For 10 aluminium-doped crystals, the change in volume per atom, distance to the site's neighbours and maximum gap near the Fermi level were calculated with PBEsol. The program used was Quantum ESPRESSO. The table below shows the results.

```
crystal	crystal structure	defect	change in volume (%)	mean distance to neighbours (Å)	max. gap near the Fermi level (eV)
Y2Si2O7	P2_1/m	Al-doped, cell of 44 atoms	0.6	1.7522	5.19
Cd2HgS3	I-4m2	Al-doped, cell of 30 atoms	-0.9	2.2892	0.53
GeO2	Pbcn	Al-doped, cell of 24 atoms	-0.2	1.9014	2.19
Sr2HfSnO6	I4/m	Al-doped, cell of 40 atoms	-1.8	1.9545	4.30
ZnSiN2	R3m	Al-doped, cell of 28 atoms	0.4	1.7953	1.05
MgZn2O3	P-3m1	Al-doped, +3% biaxial strain in the (0001) plane, cell of 24 atoms	1.1	1.9897	1.30
TiSiO4	F-43m	Al-doped, cell of 24 atoms	-1.6	1.7393	3.95
MgZn5O6	C222	Al-doped, cell of 24 atoms	0.0	1.8051	1.05
RuSi	P2_13	Al-doped, cell of 32 atoms	0.3	2.7077	0.21
Sc3InN4	C2/m	Al-doped, cell of 32 atoms	-2.2	2.1547	0.56
```

Crystals with a larger distance to the site's neighbours mostly have a smaller maximum gap near the Fermi level. This is a tendency, not a strict rule. Compare Al-doped Sr2HfSnO6 and Al-doped ZnSiN2. Al-doped Sr2HfSnO6 has the larger distance to the site's neighbours, 1.9545 Å against 1.7953 Å. Its maximum gap near the Fermi level, however, is larger: 4.30 eV against 1.05 eV. For the 6 crystals that contain oxygen, the mean distance to the site's neighbours is 1.8570 Å, compared with 2.2367 Å for the others.